For 19 crystals of three elements, we calculated the shear modulus, elastic constant C11, volume per atom and elastic constant C44. The calculations used SevenNet-0 and were carried out in SevenNet 0.13.0.

```
crystal,structure,shear modulus (GPa),C11 (GPa),volume per atom (Å³),C44 (GPa)
Hf2Ta5C7,I4/mmm,136,478.64,11.569,97.7
Nb4CN2,I4/mmm,78,443.67,12.463,58.0
Ti5NbN6,P-3m1,123,442.41,9.860,183.6
Ta5NbC6,P-6,82,385.20,12.173,95.3
VAl2Mo5,P-4m2,79,378.43,15.181,72.1
Lu2Zr2O7,Fd-3m,84,314.20,13.005,72.0
TaAl4C4,P-3m1,88,310.48,11.563,85.5
Mg6HgO7,I4/mmm,63,272.94,10.717,69.8
Fe2Co3Pd3,R-3m,33,268.97,13.050,28.3
TaNbV4,F-43m,47,265.32,15.140,50.3
NiPtSi,half-Heusler,28,212.09,14.240,32.7
MnCoO3,R-3,47,206.08,10.036,39.6
Zr10Al3Sn3,P-62m,31,147.56,22.192,29.5
In2Ni3Pd,I4mm,16,134.32,15.698,5.8
MgMnS2,R3m,19,81.34,22.573,17.3
GaInAs2,I-42d,21,71.36,26.593,24.9
In3TlSb4,P3m1,11,51.59,37.205,9.6
AlIn2Bi3,P3m1,10,45.93,38.144,9.1
Na3BrCl2,P-6m2,9,35.99,24.759,6.0
```

In most cases, the crystals with the larger volume per atom show the lower shear modulus. Lu2Zr2O7 and MnCoO3 go against this tendency. Lu2Zr2O7 has the larger volume per atom, 13.005 Å³ against 10.036 Å³. Yet its shear modulus is higher, 84 GPa against 47 GPa.